For 13 crystals that contain oxygen, minimum direct gaps were calculated with GPAW at the PBE0@PBE level, and the results are collected below. The crystal structures used here had been relaxed beforehand with r2SCAN. The column of mean atomic masses follows from each formula and needs no calculation.

| crystal | minimum direct gap (eV) | mean atomic mass (u) |
|---|---|---|
| ZrSnPb2O6 (Amm2) | 4.3 | 72.03 |
| KTaO3 (cubic perovskite) | 5.2 | 53.61 |
| Ta2MoO8 (Cmm2) | 3.9 | 53.26 |
| CsCa4AsO3 (P-6m2) | 3.3 | 46.24 |
| ZrO2 (Pca2_1) | 6.8 | 41.07 |
| HfSi2O6 (C222) | 7.7 | 36.74 |
| KNaNb2O6 (R3) | 4.9 | 34.39 |
| Si2GeSnO8 (Pm) | 5.0 | 31.29 |
| K3SeO4F (I4/mcm) | 7.1 | 31.03 |
| KPO3 (R3m) | 6.1 | 23.61 |
| MgO (wurtzite) | 5.9 | 20.15 |
| SiO2 (P4_12_12) | 8.3 | 20.03 |
| Si2CO6 (C222) | 8.9 | 18.24 |

For minimum direct gap, the range runs from 3.3 eV for CsCa4AsO3 up to 8.9 eV for Si2CO6. Where the mean atomic mass is higher, the minimum direct gap is usually smaller. The trend does not hold for HfSi2O6 and MgO. Although HfSi2O6 has the higher mean atomic mass (36.74 u against 20.15 u), its minimum direct gap is larger: 7.7 eV against 5.9 eV. Although MgO and SiO2 have nearly the same mean atomic mass (20.15 u and 20.03 u), their minimum direct gaps differ clearly, at 5.9 eV and 8.3 eV. Of the crystals listed, 4 contain silicon. Their mean minimum direct gap is 7.5 eV, while the remaining ones average 5.3 eV.